Films with (001) faces that contain iron compared by net spin moment per atom, mean nearest-neighbour distance and surface energy

For 7 films with (001) faces that contain iron, the table gives the net spin moment per atom, mean nearest-neighbour distance and surface energy that PBE calculations in the unnamed plane-wave code yield.

| crystal | crystal structure | film | net moment per atom (μB) | mean nearest-neighbour distance (Å) | surface energy (J/m²) |
|---|---|---|---|---|---|
| FeSb2(001) | Pnnm | 6.6 Å | 0.47 | 2.5066 | 0.957 |
| FeNi2(001) | I4/mmm | 21.2 Å | 1.30 | 2.4888 | 2.110 |
| Fe3Ni4(001) | C2/m | 11.6 Å | 1.53 | 2.4475 | 2.108 |
| Fe(001) | bcc | 9.9 Å | 2.52 | 2.4419 | 2.563 |
| FeGe(001) | P2_13 | 4.7 Å | 1.02 | 2.4293 | 1.074 |
| FeNi(001) | Cccm | 6.2 Å | 1.73 | 2.4158 | 2.256 |
| MnFeGe2(001) | P2_1 | 14.1 Å | 0.99 | 2.4061 | 1.422 |

Crystals with a larger net spin moment per atom mostly have a higher surface energy as well. The tendency does not hold for Fe3Ni4(001) and FeNi2(001). Although Fe3Ni4(001) has a larger net spin moment per atom (1.53 μB against 1.30 μB), its surface energy is lower than that of FeNi2(001) (2.108 J/m² against 2.110 J/m²). The surface energy ranges from 0.957 J/m² for FeSb2(001) to 2.563 J/m² for Fe(001). The 3 crystals that contain nickel have a mean surface energy of 2.158 J/m², the others a mean of 1.504 J/m².